Crystals that contain aluminium, calculated band gaps

9 crystals that contain aluminium. Columns: band gaps. Values calculated with PBEsol, run in ABINIT 10.8.3. Input structures: relaxed with PBE. The mean atomic mass column comes from the formula, not from the calculations.

```
crystal    structure  mean atomic mass (u)  band gap (eV)
ScAl3N4           Pm                    23           3.41
AlB3N4          P3m1                    14           3.37
GaAl3N4         P3m1                    26           3.14
InAlN2        P4/mmm                    42           1.10
Be2AlN2Cl      P-6m2                    18           0.73
Hf5Al2C3        R-3m                    98           0.00
AlSb            Pmmn                    74           0.00
NbAlCo2       P4/mmm                    59           0.00
ZrAlC2        P4/mmm                    36           0.00
```

In most rows a higher mean atomic mass goes with a smaller band gap. Counterexample: mean atomic mass of GaAl3N4 is higher than that of Be2AlN2Cl (26 u, 18 u), yet the band gap of GaAl3N4 is larger (3.14 eV, 0.73 eV). Averaged over the 5 crystals that contain nitrogen, the band gap is 2.35 eV. Over the rest it is 0.00 eV.